## Drude plasma energy, volume per atom, basal-plane phonon-limited resistivity at 300 K and basal-plane product of resistivity and mean free path in a set of crystals of two elements

For 14 crystals of two elements, the table lists the Drude plasma energy, volume per atom, basal-plane phonon-limited resistivity at 300 K and basal-plane product of resistivity and mean free path as computed with PBEsol. I ran all calculations in the unnamed code.

```
crystal,structure,Drude plasma energy (eV),volume per atom (Å³),basal-plane phonon-limited resistivity at 300 K (μΩ cm),basal-plane product of resistivity and mean free path (×10⁻¹⁶ Ω m²)
PdPt,P4/mmm,7.8,14.75,7.7,3.953
RuMo,R-3m,8.7,14.36,13.6,4.181
Ta2V,I4/mmm,7.2,16.13,20.3,4.250
PtRh,P-3m1,7.1,14.37,12.8,4.353
AlCu3,P4/mmm,8.8,11.97,4.0,6.999
PtRu2,P-62m,5.7,13.88,25.5,7.277
NbRh,NiAs type,5.5,17.45,32.6,8.837
TiW4,R-3m,5.6,15.56,5.2,10.265
BaMg4,I4/mmm,5.0,31.00,23.1,11.588
TiCd,P4/nmm,4.3,18.18,21.1,12.548
Al3Pt2,P-3m1,5.4,15.87,5.3,14.344
TiP,NiAs type,3.9,15.33,36.4,14.493
OsB2,P6_3/mmc,3.9,8.94,59.4,18.553
NbN,P-62m,3.1,11.25,15.4,30.131
```

I observe a tendency for the basal-plane product of resistivity and mean free path to decrease as the Drude plasma energy increases, with some exceptions. An exception is found for AlCu3 and PdPt: the Drude plasma energy of AlCu3 is higher (8.8 eV against 7.8 eV), yet its basal-plane product of resistivity and mean free path is larger (6.999 ×10⁻¹⁶ Ω m² against 3.953 ×10⁻¹⁶ Ω m²). The Drude plasma energy ranges from 3.1 eV for NbN to 8.8 eV for AlCu3.